The table lists the formation energy, mean nearest-neighbour distance and density of 11 crystals of space group R3m, calculated with PBEsol in VASP. The column of mean atomic mass derives from composition alone.

```
crystal     mean atomic mass (u)  formation energy (eV/atom)  mean nearest-neighbour distance (Å)  density (g/cm³)
Zn5Te4S                     86.9                      -0.438                                2.533             5.52
AlNi2AuSb2                  97.5                      -0.259                                2.535             9.24
ScAgTe2                    102.0                      -0.764                                2.758             6.03
ZrCdPbTe4                  131.6                      -0.451                                2.910             7.23
LuYZn17                     72.4                      -0.235                                2.576             7.95
Hf2Nb2VC5                   65.4                      -0.741                                2.209             9.86
BaZrNi2Sb2                  98.2                      -0.695                                2.625             7.13
Cd5Hg2TeS6                  91.7                      -0.436                                2.549             5.80
AlCu2Ag2                    74.0                       0.017                                2.606             8.53
Hg2Pb3SeS4                 123.0                      -0.347                                2.861             8.54
In3BP4                      59.9                       0.058                                2.329             4.54
```

Of all entries, ZrCdPbTe4 has the largest mean nearest-neighbour distance, at 2.910 Å. Hf2Nb2VC5 has the smallest, at 2.209 Å. Where the mean atomic mass is higher, the mean nearest-neighbour distance is mostly larger too. An exception is AlNi2AuSb2. With a higher mean atomic mass than AlCu2Ag2 (97.5 u and 74.0 u), it has the smaller mean nearest-neighbour distance (2.535 Å and 2.606 Å).